# Calculated surface energy, density of states near the Fermi level and work function of films with (0001) faces

VASP 6.6.1 was used with PBE to calculate the surface energy, density of states near the Fermi level and work function of the 13 films with (0001) faces tabulated below.

```
crystal,crystal structure,film,surface energy (J/m²),DOS within 0.2 eV of the Fermi level (states/eV per atom),work function (eV)
NbW4(0001),R-3m,9.3 Å,3.345,0.79,4.17
Re(0001),P6_3/mmc,6.7 Å,2.869,1.14,5.03
VSi2(0001),P6_222,12.7 Å,2.157,0.84,4.15
Rh(0001),hcp,11.0 Å,1.940,1.79,5.21
TaGe2(0001),P6_222,11.4 Å,1.697,0.62,4.34
GaRu3(0001),P6_3/mmc,8.7 Å,1.650,1.35,4.69
Pt2Rh(0001),CdI2 type,13.6 Å,1.352,2.05,5.58
Ga3Ni2(0001),P-3m1,9.9 Å,1.336,0.39,4.27
Ni3S2(0001),R32,9.5 Å,1.234,0.95,5.28
Cu3Sn(0001),P6_3/mmc,4.3 Å,0.884,0.49,4.36
In3Pd2(0001),P-3m1,16.9 Å,0.846,0.39,4.06
Ag2Au(0001),CdI2 type,14.5 Å,0.796,0.29,4.57
Li2AuP(0001),P6_3/mmc,3.9 Å,0.395,0.06,1.50
```

In most cases, the entries with a higher density of states near the Fermi level are also those with a larger work function. One counter-example is VSi2(0001), whose density of states near the Fermi level of 0.84 states/eV per atom is higher than the 0.29 states/eV per atom of Ag2Au(0001). Even so, its work function is smaller, at 4.15 eV compared with 4.57 eV.